## Computed volume per atom, minimum optical phonon frequency and Poisson's ratio of crystals of three elements

Each row is one of 19 crystals of three elements. The columns give the volume per atom, minimum optical phonon frequency and Poisson's ratio. These are calculated values, obtained with MACE-MPA-0 in MACE 0.3.16.

| crystal | structure | volume per atom (Å³) | min. optical phonon at Γ (cm⁻¹) | Poisson's ratio |
|---|---|---|---|---|
| NdGaGe | P-6m2 | 22.230 | -63.6 | 0.2325 |
| SrMnSn2 | I4/mmm | 28.620 | 13.7 | 0.3054 |
| CdGeO3 | R-3c | 10.763 | 35.6 | 0.3060 |
| In4SiPb | R3m | 28.292 | 37.2 | 0.4277 |
| ZnSiCl6 | R-3 | 21.993 | 38.5 | 0.3154 |
| Co8CN | Fm-3m | 10.076 | 47.9 | 0.2750 |
| InNO4 | P3_121 | 10.577 | 53.2 | 0.2916 |
| Zn3CdO4 | P-4m2 | 13.447 | 66.2 | 0.3712 |
| CsCrS2 | R-3m | 22.911 | 71.1 | 0.2493 |
| Co3Ni2Pd | P3m1 | 11.824 | 73.0 | 0.2863 |
| TiMo2N3 | P-6m2 | 9.944 | 73.8 | 0.2930 |
| Ni3Sn2Sb2 | Cm | 18.581 | 84.8 | 0.3031 |
| TaCo2Ru | P4/mmm | 13.090 | 89.8 | 0.3072 |
| CoRuSi4 | C2/m | 13.863 | 98.1 | 0.3736 |
| Sc2InCo | P4/mmm | 18.913 | 98.5 | 0.3080 |
| CrFeRh2 | Pmmm | 13.230 | 111.0 | 0.2735 |
| ZnAl4Ni | I422 | 15.002 | 124.5 | 0.3286 |
| Fe3Co2Ni | P4/mmm | 11.709 | 134.5 | 0.3163 |
| YAlN2 | R-3m | 11.474 | 152.9 | 0.2898 |

The Poisson's ratio is highest for In4SiPb and lowest for NdGaGe. The values are 0.4277 and 0.2325. Knowing the volume per atom of a crystal here does not help predict its Poisson's ratio. The volume per atom is almost equal for NdGaGe and ZnSiCl6, at 22.230 Å³ and 21.993 Å³. The Poisson's ratio is not: 0.2325 for NdGaGe, 0.3154 for ZnSiCl6. A negative phonon frequency in this table is an imaginary frequency. It shows that the structure, as given, is not stable.